## Crystals with the rock-salt structure: calculated lattice parameter a and density

Here we look at 10 crystals with the rock-salt structure. Their lattice parameter a and density, given in the table, come from calculations with PBE carried out in VASP. Note that the column for the mean atomic mass comes from the formula alone and not from the calculations.

| crystal | a (Å) | density (g/cm³) | mean atomic mass (u) |
|---|---|---|---|
| SbC | 4.88 | 7.60 | 67 |
| CuRu | 4.91 | 9.23 | 82 |
| PtIr | 5.19 | 18.41 | 194 |
| PtGe | 5.21 | 12.55 | 134 |
| BaH | 5.82 | 4.59 | 69 |
| CaSe | 5.96 | 3.73 | 60 |
| KC | 5.99 | 1.58 | 26 |
| CaZr | 6.26 | 3.55 | 66 |
| NaPr | 6.66 | 3.69 | 82 |
| BaTe | 7.09 | 4.94 | 132 |

Of all the crystals in the table, BaTe has the largest lattice parameter a, 7.09 Å, and SbC the smallest, 4.88 Å. If we order the crystals by density, the lattice parameter a mostly decreases along the list, so a higher density tends to come with a smaller lattice parameter a. BaTe and KC go against this tendency. BaTe has the higher density (4.94 g/cm³ against 1.58 g/cm³), yet its lattice parameter a is larger: 7.09 Å against 5.99 Å.